For 11 crystals that contain magnesium, the density, formation energy, band gap and mean nearest-neighbour distance were calculated with PBEsol in VASP. The results follow.

| crystal | structure | density (g/cm³) | formation energy (eV/atom) | band gap (eV) | mean nearest-neighbour distance (Å) |
|---|---|---|---|---|---|
| Ca3MgOF6 | Pmn2_1 | 3.1 | -3.650 | 4.77 | 2.131 |
| MgTiAl2O6 | R-3 | 3.7 | -3.009 | 3.20 | 1.874 |
| Mg2SeS | P6_3mc | 2.7 | -1.306 | 2.65 | 2.479 |
| Mg3TeSeS | Imm2 | 3.2 | -1.121 | 1.86 | 2.559 |
| Mg2SnSe2S | I4mm | 4.5 | -0.953 | 0.00 | 2.644 |
| CaMg2C3N6 | C2/m | 2.4 | -0.772 | 3.73 | 1.493 |
| MgZnHgTe3 | C222 | 5.8 | -0.438 | 0.71 | 2.718 |
| Li5MgP | P4/mmm | 1.2 | -0.302 | 0.00 | 2.625 |
| MgHg4Te5 | I-4m2 | 7.1 | -0.273 | 0.00 | 2.811 |
| Mg3Cd3As4 | P-42m | 4.8 | -0.157 | 0.00 | 2.685 |
| GdMgFe4 | F-43m | 7.8 | 0.028 | 0.00 | 2.615 |

The mean nearest-neighbour distance and the band gap broadly move in opposite directions across the table. The trend does not hold for MgZnHgTe3 against Li5MgP. Although MgZnHgTe3 has a larger mean nearest-neighbour distance, 2.718 Å compared with 2.625 Å, its band gap of 0.71 eV is larger than the 0.00 eV of Li5MgP.

It should be kept in mind that such calculations do not establish whether these crystals can all be made. Some exist only on paper.